Computed maximum zone-centre phonon frequency without LO shift, elastic constant C11, elastic constant C12 and mean nearest-neighbour distance across crystals with the rock-salt structure that contain sulfur

For 13 crystals with the rock-salt structure that contain sulfur, we calculated maximum zone-centre phonon frequency without LO shift, elastic constant C11, elastic constant C12 and mean nearest-neighbour distance with PBEsol, using VASP. The results are given in the following table.

```
crystal  max. phonon at Γ, no LO shift (cm⁻¹)  C11 (GPa)  C12 (GPa)  mean nearest-neighbour distance (Å)
ZrS                                       260     355.12         46                                2.584
ThS                                       293     332.25         32                                2.828
NiS                                       252     311.04         81                                2.327
CeS                                       292     272.04         14                                2.799
GdS                                       282     247.47         17                                2.762
SmS                                       239     184.20          9                                2.844
MgS                                       245     154.35         41                                2.589
CdS                                       143     144.79         54                                2.703
CaS                                       230     138.92         23                                2.819
SrS                                       185     122.96         18                                2.989
HgS                                       147     106.46         70                                2.732
BaS                                       148     104.39         18                                3.165
InS                                       133      85.26         59                                2.792
```

When the crystals are compared pairwise, the one with the higher elastic constant C11 mostly has the higher maximum zone-centre phonon frequency without LO shift too. Against this trend, ZrS has a higher elastic constant C11 than CeS (355.12 GPa versus 272.04 GPa), and still the maximum zone-centre phonon frequency without LO shift of ZrS is lower: 260 cm⁻¹ against 292 cm⁻¹. Each step down the group in the series MgS 154.35 GPa, CaS 138.92 GPa, SrS 122.96 GPa, BaS 104.39 GPa brings a lower value of the elastic constant C11.